Computed product of resistivity and mean free path, density, density of states near the Fermi level and lattice parameter a of crystals of space group Pm-3m that contain boron

For 7 crystals of space group Pm-3m that contain boron, the table gives product of resistivity and mean free path, density, density of states near the Fermi level and lattice parameter a. The values come from PBE calculations run in VASP 6.6.1.

| crystal | resistivity × mean free path (×10⁻¹⁶ Ω m²) | density (g/cm³) | DOS within 0.2 eV of the Fermi level (states/eV per atom) | a (Å) |
|---|---|---|---|---|
| Sc3InB | 17.720 | 4.19 | 0.96 | 4.6909 |
| Sc3TlB | 17.864 | 5.63 | 0.90 | 4.6910 |
| MgNi3B | 9.463 | 6.06 | 0.76 | 3.8674 |
| ScRh3B | 12.034 | 8.66 | 0.67 | 4.1192 |
| YRh3B | 11.972 | 9.15 | 0.72 | 4.2000 |
| LaRh3B | 11.976 | 9.71 | 0.74 | 4.2794 |
| LuRh3B | 12.247 | 11.29 | 0.70 | 4.1742 |

Crystals with a larger product of resistivity and mean free path mostly have a larger lattice parameter a as well. ScRh3B and YRh3B go against this: ScRh3B has the larger product of resistivity and mean free path of the two (12.034 ×10⁻¹⁶ Ω m² against 11.972 ×10⁻¹⁶ Ω m²), yet its lattice parameter a is smaller, 4.1192 Å against 4.2000 Å. The tendency also fails for LuRh3B and LaRh3B. Although LuRh3B has the larger product of resistivity and mean free path of the two (12.247 ×10⁻¹⁶ Ω m² versus 11.976 ×10⁻¹⁶ Ω m²), its lattice parameter a is smaller: 4.1742 Å against 4.2794 Å. At the top of the range in product of resistivity and mean free path stands Sc3TlB with 17.864 ×10⁻¹⁶ Ω m². At the bottom stands MgNi3B with 9.463 ×10⁻¹⁶ Ω m².